Young's modulus, elastic constant C33 and mean nearest-neighbour distance across crystals of three elements

The table below has 18 crystals of three elements in it. The columns are Young's modulus, elastic constant C33 and mean nearest-neighbour distance. None of it is measured. It all comes from PET-OMat-S runs in UPET 0.3.1.

```
crystal   structure  Young's modulus (GPa)  C33 (GPa)  mean nearest-neighbour distance (Å)
Al3In2P5        R3m                   98.6        144                                 2.41
TiGa2Ag      P4/mmm                  127.1        169                                 2.82
FeNiIr2      P4/mmm                  317.1        300                                 2.61
CoNiPt2       I-4m2                  206.0        276                                 2.64
TaNbSi2      P4/mmm                  115.5        324                                 2.58
NiCuSn2       P-6m2                   84.0        133                                 2.59
ZrSi5N8         I-4                  210.0        270                                 1.77
CoPdRu2      P4/mmm                  284.3        315                                 2.59
AlMo4C3    P6_3/mmc                  294.7        365                                 2.21
InPd2Sn      P4/mmm                   51.2        116                                 2.89
Be3CoO4       I-42m                  246.0        249                                 1.71
In2AuSb3      P-3m1                   29.9         57                                 2.94
AlCuTe2       I-42d                   56.0         67                                 2.61
GdCrGe3    P6_3/mmc                  116.2        135                                 2.61
TiSi3C4       P-4m2                  221.2        331                                 1.92
Ta2NbC3       P-3m1                  438.5        487                                 2.23
MgCd4O5       I-4m2                   62.8        107                                 2.16
Ni2CuRu       P-6m2                  209.1        313                                 2.53
```

Put the elastic constant C33 next to the Young's modulus. Mostly, when one goes up, so does the other. The trend isn't perfect. Compare TaNbSi2 with Be3CoO4. Elastic constant C33: 324 GPa and 249 GPa. Young's modulus: 115.5 GPa and 246.0 GPa. So TaNbSi2 has the higher elastic constant C33, but its Young's modulus is lower. Split the table. The 3 crystals that contain carbon have a mean elastic constant C33 of 394 GPa. The others have 198 GPa. Which crystal has the highest elastic constant C33? That's Ta2NbC3, at 487 GPa. The lowest belongs to In2AuSb3, at 57 GPa.